**A table of effective electron mass and density for crystals that contain sulfur**

The table below lists the effective electron mass and density of 16 crystals that contain sulfur, all calculated with PBEsol in VASP 6.6.1.

| crystal | electron mass (mₑ) | density (g/cm³) |
|---|---|---|
| Cd5Hg2S7 (R3m) | 0.1 | 5.6 |
| Zn6Te2Se3S (P3m1) | 0.1 | 5.4 |
| Cd3SeS2 (R3) | 0.1 | 5.1 |
| Zn4TeSe2S (Pmm2) | 0.1 | 5.3 |
| ZrSn3S8 (R-3m) | 0.4 | 4.2 |
| Zn3As2S2Cl8 (C2/m) | 1.6 | 2.9 |
| KSc2AgS4 (P2/m) | 0.7 | 3.7 |
| Mg6Cd2Se3S5 (P3m1) | 0.2 | 3.3 |
| Y2Tl2TeS3 (Cm) | 1.1 | 6.2 |
| MgZn2CdSeS3 (Cm) | 0.2 | 4.1 |
| Cd6TeSe3S2 (C2) | 0.1 | 5.5 |
| Sr2HfSnS6 (P-3m1) | 0.4 | 4.7 |
| Fe2SbAsS2 (P-1) | 1.2 | 6.9 |
| AlGaIn2S6 (P1) | 0.2 | 3.6 |
| Ca2MgS3 (Cc) | 0.3 | 2.0 |
| Mg2Zn2SeS3 (R3m) | 0.2 | 3.4 |

Of all the crystals in the table, Fe2SbAsS2 has the highest density at 6.9 g/cm³, while Ca2MgS3 has the lowest density at 2.0 g/cm³. Knowing the effective electron mass of a crystal here tells you little about its density. The mean density is 3.2 g/cm³ among the 4 crystals that contain magnesium, compared with 4.9 g/cm³ among the rest.